### Calculated density of states near the Fermi level and defect formation energy of point defects in crystals that contain oxygen

This table collects calculated density of states near the Fermi level and defect formation energy for 9 point defects in crystals that contain oxygen. All values come from r2SCAN calculations carried out in the unnamed plane-wave code.

```
crystal     crystal structure                                              defect  DOS within 0.4 eV of the Fermi level (states/eV per atom)  defect formation energy (eV)
Ba2NaTa3O9              P-3m1                   Ba interstitial, cell of 31 atoms                                                       0.21                          10.6
TiIr2WO8                 Immm  O vacancy (next to 2 Ir and 1 W), cell of 23 atoms                                                       0.26                           4.3
Hf2CO                    R-3m                         O vacancy, cell of 27 atoms                                                       0.28                           4.7
Mg2BiO4                spinel                        Bi vacancy, cell of 27 atoms                                                       0.31                           7.4
RuWO4                 P-42_1m                         W vacancy, cell of 23 atoms                                                       0.33                           5.3
IrWO4                  I4_1md                  Ir-on-W antisite, cell of 24 atoms                                                       0.36                           2.5
NaTiO2                    R3m                        Na vacancy, cell of 27 atoms                                                       0.44                           0.0
Ag2O                CdI2 type                        Ag vacancy, cell of 26 atoms                                                       0.56                           1.5
SrCaIr3O8                 R3m                        Ir vacancy, cell of 25 atoms                                                       0.59                           2.9
```

As a rule, though not without exceptions, the crystals whose density of states near the Fermi level is higher have the lower defect formation energy. The tendency does not hold for the Bi vacancy in Mg2BiO4 and the O vacancy in TiIr2WO8. With a density of states near the Fermi level of 0.31 states/eV per atom, the Bi vacancy in Mg2BiO4 exceeds the O vacancy in TiIr2WO8 (0.26 states/eV per atom), while its defect formation energy of 7.4 eV is higher than the 4.3 eV of the O vacancy in TiIr2WO8. The Ir vacancy in SrCaIr3O8 and the Na vacancy in NaTiO2 also depart from the tendency: the Ir vacancy in SrCaIr3O8 has the higher density of states near the Fermi level (0.59 states/eV per atom against 0.44 states/eV per atom), yet its defect formation energy of 2.9 eV is higher than the 0.0 eV of the Na vacancy in NaTiO2.